### Calculated band gap and formation energy for crystals that contain zinc

Values of band gap and formation energy for 10 crystals that contain zinc follow. They were calculated with PBE in Quantum ESPRESSO.

| crystal | structure | band gap (eV) | formation energy (eV/atom) |
|---|---|---|---|
| ZnHgAsBr | P3m1 | 0.0 | -0.303 |
| MgZn7O8 | R3m | 0.8 | -1.559 |
| Mg7ZnS8 | P3m1 | 3.1 | -1.355 |
| Zn4TeSe2S | Ama2 | 1.1 | -0.641 |
| Zn2HgS3 | P6_3mc | 0.6 | -0.552 |
| HfZn2GeO6 | R3 | 2.9 | -2.044 |
| Zn3Cu3P4 | P-43m | 0.0 | 0.030 |
| Zn5Te3Se2 | I-4m2 | 0.9 | -0.536 |
| CaZnF4 | I4_1/a | 5.1 | -3.110 |
| Mg14ZnAl | Amm2 | 0.0 | 0.000 |

Where the formation energy is higher, the band gap is mostly smaller. Zn4TeSe2S is an exception: its formation energy is higher than that of MgZn7O8 (-0.641 eV/atom against -1.559 eV/atom), yet its band gap is larger (1.1 eV against 0.8 eV).